Calculated band gaps for crystals that contain magnesium

The table below lists band gaps for 15 crystals that contain magnesium, calculated with LDA in VASP. The calculations used structures previously relaxed with r2SCAN. The mean atomic mass column is derived from the formula and was not calculated.

<table>
<tr><th>crystal</th><th>structure</th><th>mean atomic mass (u)</th><th>band gap (eV)</th></tr>
<tr><td>MgGeSnO5</td><td>Amm2</td><td>37</td><td>1.96</td></tr>
<tr><td>SrMgZrVO6</td><td>F-43m</td><td>35</td><td>0.00</td></tr>
<tr><td>MgSiAs2</td><td>I-42d</td><td>51</td><td>1.11</td></tr>
<tr><td>Mg2HfGeSe6</td><td>R3</td><td>77</td><td>0.00</td></tr>
<tr><td>YMg2PC</td><td>P4mm</td><td>36</td><td>0.00</td></tr>
<tr><td>LiMgPdSn</td><td>F-43m</td><td>64</td><td>0.00</td></tr>
<tr><td>Mg2TaPt3</td><td>P4/mmm</td><td>136</td><td>0.00</td></tr>
<tr><td>MgCd2HgTe4</td><td>Cm</td><td>120</td><td>0.44</td></tr>
<tr><td>MgNb2S4</td><td>Pnnm</td><td>48</td><td>0.43</td></tr>
<tr><td>MgZn2Cd3O6</td><td>P31m</td><td>49</td><td>0.27</td></tr>
<tr><td>MgSiSnO5</td><td>Amm2</td><td>31</td><td>2.40</td></tr>
<tr><td>MgZnTe2</td><td>R3m</td><td>86</td><td>1.17</td></tr>
<tr><td>Mg2Pt</td><td>I4/mcm</td><td>81</td><td>0.00</td></tr>
<tr><td>MgPd3</td><td>I4/mmm</td><td>86</td><td>0.00</td></tr>
<tr><td>MgPb2Te2Se</td><td>I4mm</td><td>129</td><td>0.16</td></tr>
</table>

Mean band gap is 1.45 eV for the 3 crystals that contain tin and 0.30 eV for the rest. In this table, band gap and mean atomic mass show no clear relation. Some of these crystals exist only on paper. Calculations of this kind cannot show whether all of them can be made.